## Computed density, band gap, lattice parameter c and mean nearest-neighbour distance in crystals of space group P-3m1 that contain selenium

Below are 6 crystals of space group P-3m1 that contain selenium. Their density, band gap, lattice parameter c and mean nearest-neighbour distance come from OFR2 calculations run in VASP 6.6.1.

| crystal | density (g/cm³) | band gap (eV) | c (Å) | mean nearest-neighbour distance (Å) |
|---|---|---|---|---|
| Sr2CaSe3 | 4.42 | 2.3 | 10.5588 | 3.03 |
| La2Se3 | 5.88 | 1.9 | 7.2998 | 2.97 |
| HgPb2SeS2 | 8.45 | 0.3 | 9.9780 | 2.88 |
| CdPb2SeS2 | 7.55 | 0.7 | 10.0775 | 2.87 |
| MgPb2SeS2 | 6.78 | 0.4 | 10.1361 | 2.83 |
| Ba3CaRu2Se9 | 5.78 | 0.0 | 8.5404 | 2.67 |

The band gap and the mean nearest-neighbour distance tend to go together. A larger band gap usually comes with a larger mean nearest-neighbour distance. Compare CdPb2SeS2 and HgPb2SeS2: the band gap is 0.7 eV for CdPb2SeS2 and 0.3 eV for HgPb2SeS2, while the mean nearest-neighbour distance is 2.87 Å and 2.88 Å. So here the larger band gap goes with the smaller mean nearest-neighbour distance.